# Crystals of space group Cm that contain nitrogen: lattice parameter b and linear thermal expansion coefficient at 300 K

Below are 9 crystals of space group Cm that contain nitrogen with their lattice parameter b and linear thermal expansion coefficient at 300 K. I computed every value in UPET at the PET-OMAD-S level.

```
crystal   b (Å)  linear thermal expansion at 300 K (×10⁻⁶/K)
GaIn3N4   3.443                                         4.14
ScGaN2    3.383                                         5.99
Al2GaPN2  3.349                                         4.20
Ga3InN4   3.265                                         4.03
GaAlN2    3.149                                         3.24
B4P3N     3.041                                         3.89
B2PN      2.870                                         3.86
AlB3N4    2.683                                         2.34
B4PN3     2.663                                         3.17
```

Of all the crystals here, ScGaN2 has the largest linear thermal expansion coefficient at 300 K (5.99 ×10⁻⁶/K) and AlB3N4 the smallest linear thermal expansion coefficient at 300 K (2.34 ×10⁻⁶/K). I see a tendency for crystals with a larger linear thermal expansion coefficient at 300 K to have a larger lattice parameter b too, with some exceptions. This does not hold for ScGaN2 and GaIn3N4: ScGaN2 has the larger linear thermal expansion coefficient at 300 K of the two, 5.99 ×10⁻⁶/K against 4.14 ×10⁻⁶/K, and still the smaller lattice parameter b, 3.383 Å against 3.443 Å. I split the table into the 4 crystals that contain boron and the others. The mean linear thermal expansion coefficient at 300 K is 3.31 ×10⁻⁶/K for the first group and 4.32 ×10⁻⁶/K for the second.